# Crystals of space group C222 that contain oxygen: calculated lattice parameter c, band gap and density

What follows is a table of 10 crystals of space group C222 that contain oxygen with their lattice parameter c, band gap and density, each value calculated with r2SCAN in VASP 6.6.1.

| crystal | c (Å) | band gap (eV) | density (g/cm³) |
|---|---|---|---|
| MgZn5O6 | 4.5681 | 1.57 | 5.2 |
| TiV3O8 | 5.3253 | 0.00 | 4.1 |
| HfV3O8 | 5.3662 | 0.00 | 5.5 |
| HfVMo2O8 | 5.5059 | 0.00 | 6.0 |
| ZrHfTi2O8 | 5.5066 | 2.65 | 5.3 |
| Sc2TaNbO8 | 5.5652 | 2.81 | 5.1 |
| TaNb3O8 | 5.7097 | 0.00 | 6.8 |
| Ti2GeO6 | 6.1953 | 4.16 | 2.6 |
| Hf2GeO6 | 6.4787 | 4.95 | 4.5 |
| Zr2GeO6 | 6.5566 | 5.05 | 2.9 |

The band gap and the lattice parameter c broadly go together here, so that a larger band gap usually comes with a larger lattice parameter c. Not every pair fits, though. MgZn5O6 has a band gap of 1.57 eV and HfVMo2O8 one of 0.00 eV, so MgZn5O6 is the one with the larger band gap, and still its lattice parameter c of 4.5681 Å is smaller than the 5.5059 Å of HfVMo2O8. The same happens with ZrHfTi2O8 and TaNb3O8. At 2.65 eV, ZrHfTi2O8 has a larger band gap than TaNb3O8 (0.00 eV), but its lattice parameter c (5.5066 Å) is still smaller than that of TaNb3O8 (5.7097 Å). No crystal in the table has a lattice parameter c above that of Zr2GeO6, which is 6.5566 Å, or below that of MgZn5O6, which is 4.5681 Å.